Table of band gaps, crystals that contain aluminium

For 10 crystals that contain aluminium, band gaps were computed. The method was revPBE, and the program was VASP. The table shows the results. The crystal structures were relaxed beforehand with PBEsol, a different method. The mean atomic mass comes from the formula, not from the calculations.

```
crystal           mean atomic mass (u)  band gap (eV)
ZnAl2O4 (spinel)                 26.19            4.2
Al2SnO4 (Ama2)                   33.81            3.7
ScAlN2 (P3m1)                    24.99            3.4
ScAl2N3 (P3m1)                   23.49            3.1
GaAlAs2 (P-4m2)                  61.64            1.1
Al4CuRh (Cmmm)                   45.73            0.0
Al4CuRh (I422)                   45.73            0.0
Al4CuIr (Cmmm)                   60.62            0.0
Al4CuPt (Cmmm)                   61.09            0.0
AlCoRh (P3m1)                    62.94            0.0
```

Crystals with a larger band gap mostly have a lower mean atomic mass. Compare GaAlAs2 and Al4CuRh (Cmmm). For GaAlAs2, the band gap is 1.1 eV, for Al4CuRh (Cmmm) it is 0.0 eV. So the band gap of GaAlAs2 is larger. But the mean atomic mass of GaAlAs2, 61.64 u, is higher than that of Al4CuRh (Cmmm), 45.73 u. ZnAl2O4 and ScAl2N3 form a further exception. ZnAl2O4 has the larger band gap (4.2 eV, with 3.1 eV for ScAl2N3). Its mean atomic mass is nevertheless higher (26.19 u, with 23.49 u for ScAl2N3).